Calculations with revPBE+D3(BJ), carried out in Quantum ESPRESSO 7.5, provide the band gaps of the 10 crystals that contain silicon listed in the table below. The crystal structures used in these calculations had previously been relaxed with PBEsol. Unlike the other columns, the mean atomic mass is not calculated but is determined by the formula alone.

| crystal | band gap (eV) | mean atomic mass (u) |
|---|---|---|
| BaSi (Cmcm) | 0.00 | 82.71 |
| SiSn (Fmmm) | 0.00 | 73.40 |
| Zn4SiS6 (Cc) | 1.87 | 43.81 |
| CaSi (Cmcm) | 0.00 | 34.08 |
| ZnSiN2 (P3m1) | 0.82 | 30.37 |
| Si3SnO8 (Cmmm) | 3.49 | 27.58 |
| MgZnSi2N4 (Pc) | 3.65 | 25.24 |
| SiC (R3m) | 2.07 | 20.05 |
| SiC (wurtzite) | 2.35 | 20.05 |
| SiO2 (P4_12_12) | 5.88 | 20.03 |

A tendency can be observed for the mean atomic mass to be lower in crystals whose band gap is larger, though not without exceptions. The tendency does not hold for Si3SnO8 and SiC (R3m). The band gap is 3.49 eV for Si3SnO8 and 2.07 eV for SiC (R3m), but the mean atomic mass of Si3SnO8, 27.58 u, is higher than the 20.05 u of SiC (R3m).